Effective electron mass, density and volume per atom for a set of crystals with the cubic perovskite structure

Below are calculated values of effective electron mass, density and volume per atom for 6 crystals with the cubic perovskite structure. The calculations used rev-vdW-DF2 in CP2K. Mean atomic masses are taken from the formulas.

| crystal | electron mass (mₑ) | density (g/cm³) | mean atomic mass (u) | volume per atom (Å³) |
|---|---|---|---|---|
| KNbO3 | 0.4 | 4.591 | 36.00 | 13.02 |
| SrTiO3 | 0.6 | 5.030 | 36.70 | 12.11 |
| SnPbO3 | 0.2 | 8.727 | 74.78 | 14.23 |
| HfPbO3 | 0.3 | 10.242 | 86.74 | 14.06 |
| RbCdBr3 | 0.1 | 4.316 | 87.52 | 33.68 |
| CsCdBr3 | 0.1 | 4.691 | 97.01 | 34.34 |

Of all entries, CsCdBr3 shows the largest volume per atom (34.34 Å³). The smallest volume per atom belongs to SrTiO3 (12.11 Å³). A larger effective electron mass usually goes with a smaller volume per atom here. This is a tendency, not a strict rule.